The table below summarises the density of states near the Fermi level, defect formation energy and maximum shift of a host atom of 10 carbon interstitials. All values were obtained from PBEsol calculations performed in the unnamed code.

| crystal | crystal structure | defect | DOS within 0.4 eV of the Fermi level (states/eV per atom) | defect formation energy (eV) | max. shift of a host atom (Å) |
|---|---|---|---|---|---|
| V15Ru | Pm-3m | C interstitial, cell of 33 atoms | 1.24 | −0.7 | 0.4 |
| Y2AlGaNi8 | Cmmm | C interstitial, cell of 37 atoms | 0.65 | 1.7 | 0.5 |
| LuRu3C | Cmmm | C interstitial, +2.4% biaxial strain in the (110) plane, cell of 31 atoms | 0.53 | 0.1 | 0.2 |
| ZrVN2 | P-3m1 | C interstitial, −4.5% biaxial strain in the (0001) plane, cell of 37 atoms | 0.48 | 4.3 | 0.2 |
| LaPt2Si2 | I4/mmm | C interstitial, cell of 26 atoms | 0.41 | 0.6 | 0.6 |
| TaNb3V2C6 | C2/m | C interstitial, cell of 37 atoms | 0.41 | 3.2 | 0.5 |
| HfTiSi2Ge2 | F222 | C interstitial, cell of 37 atoms | 0.34 | 1.6 | 0.3 |
| HfTaNbC3 | I4mm | C interstitial, cell of 31 atoms | 0.28 | 4.3 | 0.3 |
| CaSi2 | R-3m | C interstitial, −1.2% biaxial strain in the (0001) plane, cell of 49 atoms | 0.21 | 2.4 | 0.1 |
| Si2GeSnC2 | I-4m2 | C interstitial, cell of 55 atoms | 0.15 | 2.4 | 1.1 |

Values of the maximum shift of a host atom range from 0.1 Å for the C interstitial in CaSi2 to 1.1 Å for the C interstitial in Si2GeSnC2. Comparison of the maximum shift of a host atom with the defect formation energy reveals no consistent trend across these crystals. The defects considered are neutral, with formation energies referenced to exchange of atoms with the elemental phases.